The following table holds net spin moment per atom outside the frozen 4f shells and volume per atom of 10 crystals that contain manganese, as computed with PBE in VASP 6.6.1. The mean atomic mass follows from the formula of each crystal and is no output of the calculations.

| crystal | structure | net moment per atom, without frozen 4f (μB) | volume per atom (Å³) | mean atomic mass (u) |
|---|---|---|---|---|
| HoMn6S8 | P1 | 0.3 | 15.9 | 50 |
| Er3Mn11C4 | Cmmm | 0.0 | 12.2 | 64 |
| Nd3Mn20Ge6 | Fm-3m | 0.9 | 14.9 | 68 |
| Er2Mn3Ge5 | Ibam | 0.1 | 16.7 | 86 |
| Ho3Mn4Ge6 | I4/mmm | 0.0 | 18.0 | 88 |
| Ho2MnGa9Ru4 | I4/mmm | 0.0 | 16.0 | 89 |
| DyMnGe | Pnma | 0.0 | 19.3 | 97 |
| Dy9Mn5Cu4 | Pmmm | 0.2 | 21.9 | 111 |
| Nd11Mn4In9 | Cmmm | 0.5 | 26.8 | 118 |
| Tm9Mn4C | Cmcm | 0.0 | 21.9 | 125 |

The net spin moment per atom outside the frozen 4f shells does not follow the mean atomic mass in any clear way here.